## Computed Drude plasma energy and Debye temperature of crystals that contain tin

For 9 crystals that contain tin, the table reports the Drude plasma energy and Debye temperature. These are calculated values: the unnamed code was used with r2SCAN throughout.

| crystal | structure | Drude plasma energy (eV) | elastic Debye temperature (K) |
|---|---|---|---|
| CoNiSn2 | P4/mmm | 4.8 | 173.7 |
| AgPdSnSb | P3m1 | 6.2 | 196.3 |
| CuAg2Sn | I-4m2 | 6.6 | 186.8 |
| AgPdSn2 | P-3m1 | 7.0 | 193.4 |
| AuSn | NiAs type | 7.5 | 167.4 |
| CuAgSn2 | P-3m1 | 7.6 | 231.1 |
| SnSb | rock salt | 8.7 | 229.3 |
| SnP | rock salt | 8.8 | 314.8 |
| SnAs | rock salt | 8.8 | 267.7 |

In most cases, a crystal whose Debye temperature is higher also has a Drude plasma energy that is higher, although there are exceptions. Not every pair follows the trend. AgPdSnSb, whose Debye temperature is higher than that of AuSn (196.3 K versus 167.4 K), has a Drude plasma energy of 6.2 eV, which is lower than the 7.5 eV found for AuSn.